Debye temperature, maximum zone-centre phonon frequency without LO shift, mean nearest-neighbour distance and Poisson's ratio for a set of crystals that contain aluminium

Listed here are 16 crystals that contain aluminium together with their Debye temperature, maximum zone-centre phonon frequency without LO shift, mean nearest-neighbour distance and Poisson's ratio. The calculations used MACE-MPA-0 as implemented in MACE 0.3.16.

```
crystal                    elastic Debye temperature (K)  max. phonon at Γ, no LO shift (cm⁻¹)  mean nearest-neighbour distance (Å)  Poisson's ratio
AlAuSe2 (P3m1)                                     124.9                                 375.2                                 2.46            0.426
AlGa3Sb2N2 (Cm)                                    217.3                                 451.0                                 2.16            0.345
AlInSbP (Pmm2)                                     266.6                                 360.1                                 2.53            0.311
AlGa7As7P (Cm)                                     312.5                                 334.9                                 2.46            0.293
Al2CoPt (Imm2)                                     340.5                                 331.9                                 2.52            0.367
AlInCdO4 (R3m)                                     382.8                                 635.3                                 2.02            0.366
Al5B2As5P2 (R3m)                                   386.4                                 497.4                                 2.30            0.319
Al2Ga3InP6 (P3m1)                                  397.7                                 432.1                                 2.39            0.289
TiAl4W (Amm2)                                      418.5                                 341.8                                 2.67            0.321
TiAl3Co3W (R-3m)                                   418.7                                 394.0                                 2.59            0.314
TiAl6W (C2/m)                                      558.3                                 349.8                                 2.64            0.235
TiAl (P4/mmm)                                      562.4                                 273.0                                 2.81            0.261
Al2Fe (I4/mmm)                                     634.0                                 421.1                                 2.47            0.219
MgAl4CdO8 (F-43m)                                  637.3                                 790.8                                 1.96            0.314
LaAlO3 (cubic perovskite)                          652.6                                 622.6                                 2.07            0.243
ScAlO3 (R3c)                                       780.6                                 693.9                                 1.93            0.260
```

At the top of the range in Debye temperature stands ScAlO3 with 780.6 K. At the bottom stands AlAuSe2 with 124.9 K. As a rule, the entries with a higher Debye temperature are those with a lower Poisson's ratio. The trend does not hold for TiAl4W and AlGa7As7P. Although the Debye temperature of TiAl4W is higher (418.5 K versus 312.5 K), its Poisson's ratio is higher (0.321 versus 0.293). MgAl4CdO8 and Al2Ga3InP6 are another exception. MgAl4CdO8 has the higher Debye temperature (637.3 K against 397.7 K), yet its Poisson's ratio is higher, at 0.314 compared with 0.289. For the 4 entries that contain oxygen, the mean Debye temperature comes to 613.3 K, while the rest come to 386.5 K. Similar Debye temperatures (634.0 K for Al2Fe, 637.3 K for MgAl4CdO8) do not bring similar Poisson's ratios here: 0.219 against 0.314.